Using VASP 6.6.1 at the PBE level, we calculated the densities of 8 crystals of space group P-3m1. The results are tabulated below. Unlike the other columns, the mean atomic mass requires no calculation, as it is fixed by the formula.

| crystal | density (g/cm³) | mean atomic mass (u) |
|---|---|---|
| B3C2 | 2.5 | 11 |
| Sc5Al | 3.0 | 42 |
| GeB2C3 | 3.9 | 22 |
| VAl2N3 | 4.8 | 24 |
| GeSb4Te7 | 6.1 | 121 |
| Al4Pt | 6.2 | 61 |
| Ge2Sb3 | 6.4 | 102 |
| Zr2Pb2O3 | 8.4 | 92 |

Zr2Pb2O3 tops the table for density with 8.4 g/cm³, while B3C2 comes last with 2.5 g/cm³. On the whole, the mean atomic mass tends to rise with the density. Compare Zr2Pb2O3 with GeSb4Te7: the former has the higher density, at 8.4 g/cm³ against 6.1 g/cm³, but its mean atomic mass of 92 u is lower than the 121 u of GeSb4Te7. Density is the mean atomic mass divided by the volume per atom, so GeSb4Te7 can be less dense than Zr2Pb2O3 despite its heavier atoms. Each atom of GeSb4Te7 occupies 33.0 Å³, compared with 18.2 Å³ for Zr2Pb2O3.